Crystals that contain manganese: density, net spin moment per atom and mean nearest-neighbour distance

We take 10 crystals that contain manganese and compare their density, net spin moment per atom and mean nearest-neighbour distance, calculated with PBEsol using SIESTA. Unlike the other columns, the mean atomic mass is fixed by the formula rather than calculated.

| crystal | density (g/cm³) | net moment per atom (μB) | mean nearest-neighbour distance (Å) | mean atomic mass (u) |
|---|---|---|---|---|
| MnRh (CsCl type) | 9.8 | 2.0 | 2.592 | 78.9 |
| MnFe (CsCl type) | 8.6 | 1.5 | 2.405 | 55.4 |
| Mn3Ge (Cu3Au type) | 8.4 | 1.3 | 2.550 | 59.4 |
| MnCoNi (P3m1) | 8.9 | 1.2 | 2.370 | 57.5 |
| MnCuSe2 (P3m1) | 5.2 | 1.1 | 2.401 | 69.1 |
| MnO2 (fluorite) | 5.5 | 1.0 | 2.044 | 29.0 |
| TaMn (Pmmn) | 13.2 | 1.0 | 2.560 | 117.9 |
| MnAl2FeF10 (C2/m) | 3.5 | 0.6 | 1.833 | 25.3 |
| Mn3Si (Pm-3n) | 7.5 | 0.4 | 2.270 | 48.2 |
| MnCuSb (I-4m2) | 7.3 | 0.0 | 2.603 | 80.1 |

The mean nearest-neighbour distance spans from MnAl2FeF10, at 1.833 Å, to MnCuSb, at 2.603 Å. On the whole, the crystals with a higher mean atomic mass are also the ones with a larger mean nearest-neighbour distance. Take MnCoNi and MnFe: the mean atomic mass is higher for MnCoNi (57.5 u against 55.4 u), but the mean nearest-neighbour distance is smaller (2.370 Å against 2.405 Å).